# Results for elemental crystals: volume per atom and density

The table below collects the volume per atom and density of 11 elemental crystals, all of which were calculated with PBEsol in VASP.

| crystal | volume per atom (Å³) | density (g/cm³) |
|---|---|---|
| Ir (I4_1/amd) | 15.7 | 20.3 |
| W (I4/mmm) | 16.1 | 19.0 |
| Tc (P6_3/mmc) | 14.0 | 11.5 |
| Cr (Pm-3m) | 12.4 | 7.0 |
| Se (Pm-3n) | 19.6 | 6.7 |
| Sc (Pm-3n) | 24.5 | 3.0 |
| Si (Ia-3) | 18.0 | 2.6 |
| Mg (Pm-3n) | 23.0 | 1.8 |
| Rb (I4/mmm) | 86.5 | 1.6 |
| K (I4_1/amd) | 71.2 | 0.9 |
| K (fcc) | 71.3 | 0.9 |

The density and the volume per atom tend to run in opposite directions here: a higher density usually goes together with a smaller volume per atom. Ir runs against this tendency: its density of 20.3 g/cm³ is higher than that of Cr (7.0 g/cm³), yet its volume per atom, 15.7 Å³, is larger than the 12.4 Å³ found for Cr. In Ir, the atoms take up more room than in Cr, yet Ir is the denser of the two. The explanation lies in the mean atomic mass, which amounts to 192 u in Ir as against 52 u in Cr. The largest volume per atom in the table is found for Rb, namely 86.5 Å³, and the smallest for Cr, namely 12.4 Å³.